## Silver-doped crystals: density of states near the Fermi level and change in volume per atom

Here are calculated density of states near the Fermi level and change in volume per atom for 7 silver-doped crystals. The calculations were done with PBEsol in VASP.

```json
[
  {"crystal": "CuBi2", "crystal structure": "I4/mcm", "defect": "Ag-doped, cell of 24 atoms", "DOS within 0.4 eV of the Fermi level (states/eV per atom)": 0.483, "change in volume (%)": 1.43},
  {"crystal": "Al4CuPt", "crystal structure": "I422", "defect": "Ag-doped, cell of 24 atoms", "DOS within 0.4 eV of the Fermi level (states/eV per atom)": 0.360, "change in volume (%)": 1.13},
  {"crystal": "PdPtSi", "crystal structure": "I-4m2", "defect": "Ag-doped, cell of 24 atoms", "DOS within 0.4 eV of the Fermi level (states/eV per atom)": 0.433, "change in volume (%)": 0.90},
  {"crystal": "Pd2Si", "crystal structure": "P-62m", "defect": "Ag-doped, cell of 27 atoms", "DOS within 0.4 eV of the Fermi level (states/eV per atom)": 0.165, "change in volume (%)": 0.65},
  {"crystal": "PtRu", "crystal structure": "P4/mmm", "defect": "Ag-doped, −1.6% biaxial strain in the (001) plane, cell of 32 atoms", "DOS within 0.4 eV of the Fermi level (states/eV per atom)": 1.238, "change in volume (%)": 0.57},
  {"crystal": "Mg16ScAl12", "crystal structure": "I-43m", "defect": "Ag-doped, cell of 29 atoms", "DOS within 0.4 eV of the Fermi level (states/eV per atom)": 0.382, "change in volume (%)": -0.80},
  {"crystal": "In", "crystal structure": "fcc", "defect": "Ag-doped, cell of 27 atoms", "DOS within 0.4 eV of the Fermi level (states/eV per atom)": 0.457, "change in volume (%)": -1.50}
]
```

- The highest density of states near the Fermi level in the table belongs to Ag-doped PtRu (1.238 states/eV per atom), the lowest to Ag-doped Pd2Si (0.165 states/eV per atom).
- I see no clear relation between density of states near the Fermi level and change in volume per atom in this table.
- Of the entries, 3 contain platinum. Their mean density of states near the Fermi level is 0.677 states/eV per atom, while the other crystals come to 0.372 states/eV per atom.